This table covers 18 crystals of four elements. The columns give mean nearest-neighbour distance, elastic constant C12, elastic constant C11 and maximum zone-centre phonon frequency without LO shift, calculated with PET-MAD-S 1.6 using UPET.

| crystal | structure | mean nearest-neighbour distance (Å) | C12 (GPa) | C11 (GPa) | max. phonon at Γ, no LO shift (cm⁻¹) |
|---|---|---|---|---|---|
| Y2PdPtBi2 | R3m | 2.884 | 67.0 | 142.4 | 179 |
| La2InAu2Ge | P3m1 | 2.872 | 76.1 | 115.5 | 165 |
| CdPdPtSb | P3m1 | 2.734 | 110.1 | 129.3 | 178 |
| Sr6SiSN2 | P4/mmm | 2.732 | 30.5 | 100.2 | 459 |
| Al2GaInSb4 | P-4m2 | 2.693 | 20.8 | 86.5 | 322 |
| LiAl2AgTe4 | I-4 | 2.666 | 28.8 | 50.5 | 329 |
| Mg3ZnTe3Se | R3m | 2.660 | 29.3 | 66.0 | 305 |
| LaYGa4Pt4 | P4mm | 2.645 | 74.3 | 134.5 | 240 |
| Zn5HgTe5Se | P3m1 | 2.620 | 32.6 | 75.7 | 216 |
| AlGa2Sb2P | P3m1 | 2.510 | 32.8 | 100.1 | 349 |
| Ga4InAs3P2 | R3m | 2.419 | 39.4 | 123.8 | 367 |
| Rb2PbClF6 | Fm-3m | 2.398 | 29.1 | 4.6 | 494 |
| HfTa2NbC4 | I4/mmm | 2.247 | 85.6 | 604.6 | 654 |
| Ta2W3CN4 | I4/mmm | 2.147 | 331.1 | 594.9 | 668 |
| Ba2VInO6 | P4/mmm | 2.128 | 98.1 | 274.5 | 729 |
| NaTiCuN2 | P-4m2 | 2.124 | 97.2 | 175.9 | 528 |
| YAl2Ga3N6 | P3m1 | 1.947 | 105.8 | 308.3 | 840 |
| CdMoSiO6 | P312 | 1.855 | 170.6 | 321.0 | 799 |

Where the maximum zone-centre phonon frequency without LO shift is higher, the mean nearest-neighbour distance is usually smaller. The tendency does not hold for Sr6SiSN2 and Zn5HgTe5Se. Sr6SiSN2 has a higher maximum zone-centre phonon frequency without LO shift (459 cm⁻¹ vs. 216 cm⁻¹). Its mean nearest-neighbour distance is nonetheless larger (2.732 Å vs. 2.620 Å).

Some of these crystals exist only on paper. Calculations like these cannot show which of them can be made.